Using VASP at the PBE level, I obtained the electronic permittivity, maximum zone-centre phonon frequency without LO shift, mean nearest-neighbour distance and minimum optical phonon frequency of 9 crystals of space group I4/m, as listed below.

| crystal | electronic relative permittivity | max. phonon at Γ, no LO shift (cm⁻¹) | mean nearest-neighbour distance (Å) | min. optical phonon at Γ (cm⁻¹) |
|---|---|---|---|---|
| K4NaCl5 | 2.32 | 160.5 | 3.02 | -39.11 |
| MgMoPb2O6 | 7.15 | 753.3 | 2.09 | -65.39 |
| Ba2CaMoO6 | 4.79 | 757.2 | 2.15 | 28.03 |
| HfTiPb2O6 | 7.30 | 774.6 | 2.14 | -70.72 |
| Sr2ZrHfO6 | 4.49 | 789.6 | 2.20 | -82.55 |
| Ca2MgMoO6 | 4.97 | 795.1 | 2.04 | -127.34 |
| MgCd2MoO6 | 6.71 | 807.5 | 2.02 | -154.30 |
| MgCd2WO6 | 5.86 | 836.5 | 2.03 | -166.67 |
| MgZn2WO6 | 5.95 | 959.3 | 1.98 | -256.14 |

In this table MgZn2WO6 has the highest maximum zone-centre phonon frequency without LO shift, 959.3 cm⁻¹, and K4NaCl5 the lowest, 160.5 cm⁻¹. Crystals with a higher minimum optical phonon frequency mostly have a lower maximum zone-centre phonon frequency without LO shift. The tendency does not hold for Ba2CaMoO6 and K4NaCl5: although the minimum optical phonon frequency of Ba2CaMoO6 (28.03 cm⁻¹) is higher than that of K4NaCl5 (-39.11 cm⁻¹), the maximum zone-centre phonon frequency without LO shift of Ba2CaMoO6 (757.2 cm⁻¹) is higher than that of K4NaCl5 (160.5 cm⁻¹).

I read the negative value among the phonon frequencies as an imaginary frequency. Its presence means the structure is unstable in this form.